### Calculated band gap, effective hole mass, volume per atom and effective electron mass for crystals that contain rubidium

Listed below are 12 crystals that contain rubidium together with their band gap, effective hole mass, volume per atom and effective electron mass. All values were obtained from PBE calculations performed in VASP.

| crystal | structure | band gap (eV) | hole mass (mₑ) | volume per atom (Å³) | electron mass (mₑ) |
|---|---|---|---|---|---|
| RbK2Mn2F7 | I4/mmm | 1.59 | 1.23 | 16.7 | 0.5 |
| Rb2WO4 | spinel | 4.39 | 3.25 | 20.7 | 0.7 |
| Rb3KPd6Te8 | C2 | 0.47 | 0.74 | 32.8 | 0.5 |
| Rb2NaBiCl6 | P4/mmm | 1.62 | 2.21 | 34.1 | 0.3 |
| Rb2SnPbCl6 | P4/mmm | 1.42 | 0.15 | 36.1 | 0.2 |
| RbAu | CsCl type | 0.41 | 0.21 | 36.9 | 0.3 |
| RbAgI2 | P-3m1 | 2.15 | 1.01 | 38.7 | 0.3 |
| Rb5AgSe3 | P-62m | 0.85 | 2.68 | 42.6 | 0.3 |
| Rb3Sb | Fm-3m | 0.42 | 0.89 | 45.1 | 0.1 |
| RbKIBr | P4/mmm | 3.98 | 1.30 | 45.3 | 0.4 |
| Cs4RbI3Br2 | P4/mmm | 3.54 | 1.29 | 46.3 | 0.3 |
| CsRbSn2I6 | P4/mmm | 0.49 | 0.05 | 49.8 | 0.1 |

As a tendency, the band gap is larger for crystals whose effective hole mass is larger. Rb5AgSe3 and RbAgI2 run against the tendency: with an effective hole mass of 2.68 mₑ against 1.01 mₑ, Rb5AgSe3 has the larger effective hole mass, whereas its band gap, 0.85 eV against 2.15 eV, is smaller. Values of the band gap lie between 0.41 eV, for RbAu, and 4.39 eV, for Rb2WO4. As is usual for PBE, the calculated band gaps are expected to be smaller than measured band gaps.